Crystals of space group R-3m: calculated minimum direct gaps

Using VASP at the r2SCAN level, I obtained the minimum direct gaps for 13 crystals of space group R-3m, as tabulated below. For the crystal structures, I relied on a prior relaxation performed with PBEsol. Note on the mass column: these values follow from the formulas and were not computed.

```json
[
  {"crystal": "GaInCu2O4", "mean atomic mass (u)": 47, "minimum direct gap (eV)": 1.469},
  {"crystal": "CoAgO2", "mean atomic mass (u)": 50, "minimum direct gap (eV)": 1.307},
  {"crystal": "Ba2Ga2HgO6", "mean atomic mass (u)": 65, "minimum direct gap (eV)": 1.126},
  {"crystal": "Gd2SeO", "mean atomic mass (u)": 102, "minimum direct gap (eV)": 0.510},
  {"crystal": "GaInN2", "mean atomic mass (u)": 53, "minimum direct gap (eV)": 1.196},
  {"crystal": "Sc2Al2InN5", "mean atomic mass (u)": 33, "minimum direct gap (eV)": 2.144},
  {"crystal": "RbScS2", "mean atomic mass (u)": 49, "minimum direct gap (eV)": 2.909},
  {"crystal": "Y2Ga5N7", "mean atomic mass (u)": 45, "minimum direct gap (eV)": 1.704},
  {"crystal": "InBN2", "mean atomic mass (u)": 38, "minimum direct gap (eV)": 1.052},
  {"crystal": "Pb4SeS3", "mean atomic mass (u)": 125, "minimum direct gap (eV)": 0.546},
  {"crystal": "KScO2", "mean atomic mass (u)": 29, "minimum direct gap (eV)": 4.666},
  {"crystal": "Rb4AsF", "mean atomic mass (u)": 73, "minimum direct gap (eV)": 0.777},
  {"crystal": "Ca2PI", "mean atomic mass (u)": 60, "minimum direct gap (eV)": 2.158}
]
```

At the upper end of the minimum direct gap values lies KScO2 with 4.666 eV. At the lower end lies Gd2SeO with 0.510 eV. Across the table, the minimum direct gap and the mean atomic mass broadly move in opposite directions. An exception is found for Ca2PI and InBN2: the minimum direct gap of Ca2PI is larger (2.158 eV against 1.052 eV), yet its mean atomic mass is higher (60 u against 38 u). The mean minimum direct gap is 3.240 eV for the 3 crystals that contain scandium and 1.184 eV for those that do not.